Below are 8 point defects in crystals that contain hafnium. For each one, the table shows the distance to the site's neighbours, change in volume per atom and density of states near the Fermi level that come out of our rev-vdW-DF2 calculations in CP2K 2026.2.

| crystal | crystal structure | defect | mean distance to neighbours (Å) | change in volume (%) | DOS within 0.4 eV of the Fermi level (states/eV per atom) |
|---|---|---|---|---|---|
| HfTi2N3 | Immm | 6.67% P | 2.363 | 4.0 | 0.43 |
| HfTiSe4 | P-3m1 | Bi-doped, cell of 24 atoms | 2.837 | 2.7 | 0.39 |
| ZrHfBr3Cl3 | P31m | 16.7% Se | 2.559 | 1.6 | 0.13 |
| HfN | rock salt | 6.25% Cd | 2.337 | 1.3 | 0.28 |
| HfVSi | P4/nmm | 12.5% Zr | 2.731 | 0.3 | 0.48 |
| HfTaC2 | R-3m | 25% W | 2.216 | -1.0 | 0.28 |
| ZrHfV4 | F-43m | W-doped, cell of 24 atoms | 2.989 | -1.6 | 1.68 |
| HfTeSe | P-6m2 | 25% Ta | 2.828 | -2.7 | 0.51 |

Of all these crystals, HfTaC2 with 25% W shows the smallest distance to the site's neighbours at 2.216 Å, while W-doped ZrHfV4 reaches 2.989 Å, the largest distance to the site's neighbours here. The table shows a clear tendency. Crystals whose density of states near the Fermi level is higher mostly have a distance to the site's neighbours that is larger too. Not every pair follows it. HfVSi with 12.5% Zr has a density of states near the Fermi level of 0.48 states/eV per atom and Bi-doped HfTiSe4 one of 0.39 states/eV per atom, but the distance to the site's neighbours of HfVSi with 12.5% Zr is 2.731 Å, which is smaller than the 2.837 Å of Bi-doped HfTiSe4.